# Values of minimum direct gap, density and mean nearest-neighbour distance for crystals that contain aluminium

The table lists the minimum direct gap, density and mean nearest-neighbour distance of 8 crystals that contain aluminium, calculated with r2SCAN in VASP 6.6.1. The mean atomic mass is not a calculated result. It follows from the chemical formula.

```
crystal                    mean atomic mass (u)  minimum direct gap (eV)  density (g/cm³)  mean nearest-neighbour distance (Å)
LaAlS3 (cubic perovskite)                  52.4                      0.9            4.301                                2.523
Al4GaSb4As (Cm)                            74.0                      1.2            4.391                                2.588
YAlIn2N4 (Pm)                              50.2                      1.3            5.672                                2.042
Al3InSb4 (I-42m)                           85.4                      1.5            4.598                                2.694
AlCuSe2 (I-42d)                            62.1                      1.5            4.775                                2.407
AlB2N3 (Cmc2_1)                            15.1                      5.2            3.468                                1.609
MgAl2O4 (spinel)                           20.3                      6.2            3.586                                1.919
Al2O3 (R-3)                                20.4                      7.0            3.801                                1.846
```

- The mean nearest-neighbour distance ranges from 1.609 Å for AlB2N3 to 2.694 Å for Al3InSb4.
- The table shows a broad positive relation between mean nearest-neighbour distance and mean atomic mass: a larger mean nearest-neighbour distance usually accompanies a higher mean atomic mass.
- The trend does not hold for LaAlS3 relative to AlCuSe2: mean nearest-neighbour distance 2.523 Å against 2.407 Å, mean atomic mass 52.4 u against 62.1 u. The crystal with the larger mean nearest-neighbour distance thus has the lower mean atomic mass.